## Crystals of space group Pm that contain sulfur: bulk modulus, volume per atom and maximum zone-centre phonon frequency without LO shift

For 17 crystals of space group Pm that contain sulfur I calculated bulk modulus, volume per atom and maximum zone-centre phonon frequency without LO shift with MACE-MPA-0+D3(BJ). The runs were done in MACE 0.3.16, and the results are in the table.

\begin{tabular}{lrrr}
\hline
crystal & bulk modulus (GPa) & volume per atom (Å³) & max. phonon at Γ, no LO shift (cm⁻¹) \\
\hline
W2Mo2SeS7 & 65.8 & 18.04 & 461.45 \\
ZrHfTi2S8 & 81.0 & 18.38 & 344.82 \\
Zn3BeCd4S8 & 66.4 & 21.38 & 506.99 \\
MgZn2CdS4 & 68.9 & 21.52 & 346.42 \\
HfPtSe2S2 & 38.8 & 21.62 & 313.79 \\
HfPtSe3S & 46.0 & 21.70 & 338.09 \\
ZrPtSe2S2 & 48.9 & 21.72 & 347.61 \\
PtSn3Se3S5 & 40.8 & 22.49 & 319.07 \\
GeSnSe2S2 & 34.9 & 22.52 & 316.33 \\
GeSn3Se3S5 & 34.7 & 22.74 & 319.36 \\
HfSn3Se3S5 & 36.7 & 23.15 & 319.44 \\
Mo4Te6SeS & 44.3 & 23.20 & 358.08 \\
Hf2Se3S & 36.4 & 23.25 & 292.58 \\
HfSnSe2S2 & 33.5 & 23.84 & 302.10 \\
Ga8Te2Se5S & 34.0 & 25.70 & 290.80 \\
Ga4Te2SeS & 34.9 & 26.13 & 280.85 \\
Bi2Sb2Te5S & 32.9 & 31.68 & 210.47 \\
\hline
\end{tabular}

As volume per atom goes up, bulk modulus mostly goes down: entries with a larger volume per atom usually show a lower bulk modulus. Compare Mo4Te6SeS with GeSnSe2S2: volume per atom 23.20 Å³ against 22.52 Å³, so Mo4Te6SeS has the larger volume per atom. Its bulk modulus, 44.3 GPa, is still higher than the 34.9 GPa of GeSnSe2S2. The bulk modulus of ZrHfTi2S8 is the highest in the set (81.0 GPa), and that of Bi2Sb2Te5S is the lowest (32.9 GPa). The 13 crystals that contain selenium have a mean bulk modulus of 40.7 GPa, the rest a mean of 62.3 GPa.